We calculate the elastic constant C33, elastic constant C44, density and mean nearest-neighbour distance of 9 crystals of space group P3m1 that contain silicon with PET-OMat-S, using UPET 0.3.1, and collect the values in the table below.

\begin{tabular}{lrrrr}
\hline
crystal & C33 (GPa) & C44 (GPa) & density (g/cm³) & mean nearest-neighbour distance (Å) \\
\hline
Li18Ga5Si3 & 80.67 & 16 & 2.256 & 2.565 \\
MgSiAs2 & 102.22 & 21 & 3.399 & 2.409 \\
Pd2RuMo3Si3 & 224.65 & 27 & 7.556 & 2.502 \\
Cu7SiGe & 226.85 & 23 & 8.149 & 2.473 \\
Si12SnC3 & 244.11 & 52 & 2.993 & 2.110 \\
VCoRuSi6 & 269.35 & 103 & 4.875 & 2.376 \\
MgSiN2 & 316.09 & 65 & 3.008 & 1.795 \\
Ni2Ru2SiGe & 318.80 & 60 & 9.302 & 2.445 \\
HfSi3C4 & 411.56 & 13 & 5.431 & 1.934 \\
\hline
\end{tabular}

Crystals with a higher elastic constant C33 tend to have a smaller mean nearest-neighbour distance, though the relation is not strict. An exception is Ni2Ru2SiGe: its elastic constant C33 of 318.80 GPa is higher than that of Si12SnC3 (244.11 GPa), while its mean nearest-neighbour distance of 2.445 Å is larger than that of Si12SnC3 (2.110 Å). Likewise, Cu7SiGe has a higher elastic constant C33 than MgSiAs2 (226.85 GPa versus 102.22 GPa) and still has a mean nearest-neighbour distance that is larger, with 2.473 Å against 2.409 Å. The elastic constant C33 ranges from 80.67 GPa for Li18Ga5Si3 to 411.56 GPa for HfSi3C4. A close match in elastic constant C33, 316.09 GPa for MgSiN2 and 318.80 GPa for Ni2Ru2SiGe, comes here with a clear gap in mean nearest-neighbour distance, 1.795 Å against 2.445 Å.